Here we look at 14 crystals of space group F-43m. Their lattice parameter a, maximum zone-centre phonon frequency without LO shift and elastic constant C44 were calculated with LDA, using VASP, and are given in the table. Unlike the other columns, the mean atomic mass is taken from the formula and not from the calculations.

| crystal | mean atomic mass (u) | a (Å) | max. phonon at Γ, no LO shift (cm⁻¹) | C44 (GPa) |
|---|---|---|---|---|
| MnCoAgSn | 85.1 | 6.14 | 198.39 | 48.15 |
| Be5Pt | 40.0 | 5.90 | 892.50 | 170.76 |
| AlNiWMo | 91.4 | 6.03 | 317.92 | 96.03 |
| Zn4SeO7 | 37.7 | 8.33 | 676.90 | 55.98 |
| InAgAuPd | 131.5 | 6.42 | 162.97 | 72.84 |
| Li2PdSb | 60.5 | 6.24 | 373.64 | 62.57 |
| TaMnAlIr | 113.8 | 6.02 | 318.54 | 130.24 |
| TiNiWMo | 96.6 | 6.07 | 257.62 | 100.55 |
| MgZrTlIr | 128.0 | 6.56 | 283.48 | 84.32 |
| Be5Pd | 25.2 | 5.90 | 879.04 | 140.18 |
| Be5Co | 17.3 | 5.69 | 1010.28 | 153.64 |
| NbNiWMo | 107.8 | 6.16 | 230.34 | 95.70 |
| Zn4SO7 | 33.8 | 8.13 | 717.37 | 58.96 |
| CaMgFeH6 | 14.0 | 6.57 | 1837.62 | 49.18 |

In general, the mean atomic mass goes down as the maximum zone-centre phonon frequency without LO shift goes up, although not in every case. TaMnAlIr and MnCoAgSn depart from this pattern. The maximum zone-centre phonon frequency without LO shift is higher for TaMnAlIr (318.54 cm⁻¹) than for MnCoAgSn (198.39 cm⁻¹), yet the mean atomic mass of TaMnAlIr, at 113.8 u, is higher than the 85.1 u found for MnCoAgSn. On average, the maximum zone-centre phonon frequency without LO shift is 927.27 cm⁻¹ for the 3 crystals that contain beryllium and 488.62 cm⁻¹ for the rest.